Calculations with TPSS, performed in VASP 6.6.1, provide the minimum direct gap and effective hole mass of the 10 crystals that contain carbon gathered in the following table.

| crystal | minimum direct gap (eV) | hole mass (mₑ) |
|---|---|---|
| SiC (R3m) | 3.2 | 0.611 |
| HfSiC2 (P3m1) | 1.3 | 0.900 |
| GeC (R3m) | 2.9 | 0.364 |
| SiSn3C4 (P-43m) | 1.6 | 0.548 |
| MgCO3 (R-3c) | 5.8 | 3.216 |
| TiSiC2 (P3m1) | 1.0 | 0.340 |
| ZrSiC2 (P3m1) | 0.9 | 0.377 |
| GeC (wurtzite) | 3.0 | 0.454 |
| SrCN2 (R-3m) | 4.6 | 0.911 |
| SnC (R3m) | 0.6 | 0.144 |

In most cases, a crystal with a larger effective hole mass than another also has a larger minimum direct gap. Not every pair follows this pattern. Although HfSiC2 has a larger effective hole mass than GeC (wurtzite), 0.900 mₑ versus 0.454 mₑ, its minimum direct gap of 1.3 eV is smaller than that of GeC (wurtzite), which is 3.0 eV.